**Volume per atom, formation energy and shear modulus in crystals that contain silicon**

Here we compare volume per atom, formation energy and shear modulus for 9 crystals that contain silicon. The values come from calculations with PBEsol, run in VASP 6.6.1.

```
crystal             volume per atom (Å³)  formation energy (eV/atom)  shear modulus (GPa)
SiSn (P6_3mc)                      26.91                       0.146                38.38
Si5Sn (Imm2)                       22.07                       0.066                51.92
HfMoSi (P3m1)                      17.31                      -0.124                45.10
SrHfRu4Si4 (C2/m)                  16.15                      -0.674                74.64
ZrNiSi4 (R-3m)                     15.43                      -0.486                75.55
Nb2Co2SiGe (P-4m2)                 14.68                      -0.643               110.40
W2MoSi6 (Fmmm)                     13.35                      -0.501               197.22
SiGe2C5 (I-42m)                     9.74                       0.427               195.70
Zn3SiGe2N6 (C2/m)                   9.20                      -0.127               107.85
```

Volume per atom and shear modulus tend to move in opposite directions. Where the volume per atom is larger, the shear modulus is mostly lower. Take W2MoSi6 and Zn3SiGe2N6. W2MoSi6 has the larger volume per atom, 13.35 Å³ against 9.20 Å³. But its shear modulus is higher, 197.22 GPa against 107.85 GPa. Split the table in two. The 3 crystals that contain germanium average 137.98 GPa in shear modulus, the others 80.47 GPa.